Calculations with HSE06 in the unnamed plane-wave code give the shear modulus, mean nearest-neighbour distance and band gap for the 6 crystals that contain oxygen in the table below.

| crystal | shear modulus (GPa) | mean nearest-neighbour distance (Å) | band gap (eV) |
|---|---|---|---|
| Mg2Sc6O (Fm-3m) | 46.04 | 2.44 | 0.0 |
| CuScO2 (R-3m) | 50.33 | 1.90 | 3.6 |
| SnO2 (I-42d) | 8.25 | 1.93 | 4.1 |
| IrRuO4 (I4_1md) | 118.51 | 1.93 | 0.0 |
| GaIrO4 (I4_1md) | 109.88 | 1.91 | 0.0 |
| KBaV2O6 (Fm-3m) | 132.72 | 2.08 | 0.0 |

The shear modulus ranges from 8.25 GPa for SnO2 up to 132.72 GPa for KBaV2O6. On the whole, the band gap is smaller where the shear modulus is higher, although this is a tendency and not a strict rule. One exception: CuScO2 has a higher shear modulus than Mg2Sc6O (50.33 GPa against 46.04 GPa), while its band gap is larger (3.6 eV against 0.0 eV).